Calculated outward shift of the neighbours, maximum shift of a host atom and defect formation energy for carbon vacancies in crystals that contain carbon

Listed below are the outward shift of the neighbours, maximum shift of a host atom and defect formation energy of 7 carbon vacancies in crystals that contain carbon, as calculated with SevenNet-0+D3(BJ) in SevenNet.

| crystal | crystal structure | defect | mean outward shift of neighbours (Å) | max. shift of a host atom (Å) | defect formation energy (eV) |
|---|---|---|---|---|---|
| In2CS | R3m | C vacancy, cell of 27 atoms | 0.1 | 0.5 | −1.93 |
| ZrSiC2 | P3m1 | C vacancy (site 3 of 6), cell of 35 atoms | 0.2 | 0.3 | 0.91 |
| Si2PbC3 | P6_3mc | C vacancy (next to 4 Si), cell of 35 atoms | 0.1 | 0.2 | 2.08 |
| Ge2CO2 | I-4m2 | C vacancy, cell of 24 atoms | −0.1 | 0.2 | −0.01 |
| Al4C3 | R-3m | C vacancy (6-fold site), cell of 48 atoms | 0.1 | 0.1 | 2.17 |
| Y3TlC | Pm-3m | C vacancy, cell of 39 atoms | 0.0 | 0.0 | 1.92 |
| SiC | P6_3mc | C vacancy (site 1 of 3), cell of 47 atoms | 0.0 | 0.0 | 2.63 |

Looking at the defect formation energy column, the values range from −1.93 eV for the C vacancy in In2CS up to 2.63 eV for the C vacancy in SiC. On the whole, a larger maximum shift of a host atom tends to come with a lower defect formation energy. The C vacancy in Al4C3 and the C vacancy in Y3TlC go against this tendency. With a maximum shift of a host atom of 0.1 Å, the C vacancy in Al4C3 is above the C vacancy in Y3TlC (0.0 Å), while the defect formation energy of the C vacancy in Al4C3, 2.17 eV, is higher than that of the C vacancy in Y3TlC, 1.92 eV.

We treat neutral defects only, with energies for atoms exchanged with the pure elements.